The table below lists the volume per atom and band gap of 14 crystals that contain sulfur, calculated with vdW-DF-C09 in SIESTA.

```
crystal	volume per atom (Å³)	band gap (eV)
MgZnSeS (P3m1)	22.59	2.066
Mg2TeS (P3m1)	27.97	1.631
GaS (P6_3mc)	21.52	1.474
Ga2SeS (P-6m2)	23.15	0.947
WMo3S8 (Pmm2)	17.34	0.723
GeS (wurtzite)	24.92	0.690
InSb3S6 (R3m)	23.35	0.310
TiSnS4 (I-4m2)	23.63	0.204
WSO (Cmmm)	14.20	0.000
CaSn3Se2S2 (P4/mmm)	25.60	0.000
Cd4Se3S (P4/mmm)	21.67	0.000
InSbTe2S (Cm)	28.36	0.000
WSnS4 (P-6m2)	19.44	0.000
Sr2MgWS6 (I4/m)	21.55	0.000
```

GaS and Sr2MgWS6 have almost the same volume per atom (21.52 Å³ and 21.55 Å³) but clearly different values of band gap (1.474 eV and 0.000 eV). There is no obvious connection between the volume per atom and the band gap of these crystals. The 3 crystals that contain magnesium have a mean band gap of 1.232 eV, compared with 0.395 eV for the rest.